### Results: density and mean nearest-neighbour distance of crystals of space group P3m1

The values of density and mean nearest-neighbour distance shown here for 14 crystals of space group P3m1 come from rVV10 calculations carried out in the unnamed plane-wave code. No calculation is needed for the mean atomic mass, which is fixed by the chemical formula.

```
crystal     mean atomic mass (u)  density (g/cm³)  mean nearest-neighbour distance (Å)
Re3WTe6Se2                 138.8            9.025                                 2.69
Re2TeSe2S                  115.0            8.874                                 2.55
TaWSe3S                    105.6            8.241                                 2.56
W2SeS3                      90.5            7.803                                 2.46
HfSiSnC                     84.3            7.629                                 2.29
NbWTe2S2                    99.3            7.085                                 2.59
GaAuSb2Te5                 127.6            6.996                                 3.02
ReW2MoS8                    75.5            6.769                                 2.44
W2MoS6                      72.9            6.528                                 2.44
Ga3InSbN3                   61.0            6.105                                 2.11
GaGe2SbTe5                 108.3            6.001                                 2.96
WSnSeS3                     79.6            5.987                                 2.56
V3GeSnC3                    47.5            5.193                                 2.08
TiMoSe2S2                   61.0            4.935                                 2.49
```

There is a general tendency here: where the mean nearest-neighbour distance is larger, the mean atomic mass is usually higher as well. One exception is TiMoSe2S2 against HfSiSnC: TiMoSe2S2 has the larger mean nearest-neighbour distance (2.49 Å against 2.29 Å), yet its mean atomic mass is lower, at 61.0 u compared with 84.3 u. Another counter-example: although NbWTe2S2 has a larger mean nearest-neighbour distance than Re2TeSe2S (2.59 Å and 2.55 Å respectively), its mean atomic mass is lower, at 99.3 u compared with 115.0 u. The mean nearest-neighbour distance ranges from 2.08 Å for V3GeSnC3 up to 3.02 Å for GaAuSb2Te5.